The rows hold 7 crystals of space group I4/mmm. Their basal-plane Drude plasma energy, density and basal-plane product of resistivity and mean free path are calculated values, obtained with r2SCAN in the unnamed code. Unlike the other values, mean atomic mass is taken directly from the formula.

```
crystal   basal-plane Drude plasma energy (eV)  mean atomic mass (u)  density (g/cm³)  basal-plane product of resistivity and mean free path (×10⁻¹⁶ Ω m²)
InAg3                                    8.698                   110            9.923                                                                  9.1
Ti2In                                    4.138                    70            6.266                                                                  9.6
Sc2AlC2                                  4.536                    28            3.400                                                                 12.3
Pd3Sn                                    5.702                   109           11.360                                                                 13.5
BaRh2As2                                 4.178                    99            7.652                                                                 13.8
Sc2GaC2                                  4.231                    37            4.438                                                                 14.4
Sc2BC2                                   2.941                    25            3.498                                                                 20.7
```

Crystals with a higher basal-plane Drude plasma energy tend to have a higher mean atomic mass. Sc2AlC2 and Ti2In go against this. Sc2AlC2 has the higher basal-plane Drude plasma energy (4.536 eV against 4.138 eV) but the lower mean atomic mass (28 u against 70 u). Down one group of the periodic table: Sc2BC2 2.941 eV, Sc2AlC2 4.536 eV, Sc2GaC2 4.231 eV. The basal-plane Drude plasma energy does not change in one direction throughout.